Crystals of space group P3m1: computed bulk modulus, density and elastic constant C44

Listed are 10 crystals of space group P3m1 with their bulk modulus, density and elastic constant C44, all calculated with MACE-MPA-0 as implemented in MACE 0.3.16.

| crystal | bulk modulus (GPa) | density (g/cm³) | C44 (GPa) |
|---|---|---|---|
| Co7SiGe | 223 | 8.5 | 50.8 |
| Ga2InAsP2 | 68 | 4.6 | 30.2 |
| Co10NiCu | 193 | 9.0 | 71.2 |
| LiInTeSe | 32 | 5.5 | 9.0 |
| Al3CuAg | 82 | 5.1 | 25.2 |
| ZrHf2C2N | 272 | 10.9 | 192.0 |
| Al2CoAg | 109 | 6.2 | 31.7 |
| Al2GaB3As6 | 75 | 4.5 | 31.9 |
| Al6GaBAs8 | 79 | 3.9 | 26.5 |
| CoCuSbAs | 102 | 8.0 | 25.0 |

- In general, the density is higher where the bulk modulus is higher.
- The tendency does not hold for Al6GaBAs8 and LiInTeSe. With a higher bulk modulus (79 GPa against 32 GPa), Al6GaBAs8 still has a lower density (3.9 g/cm³ against 5.5 g/cm³).
- Averaged over the 4 crystals that contain arsenic, the bulk modulus is 81 GPa, compared with 152 GPa for the rest.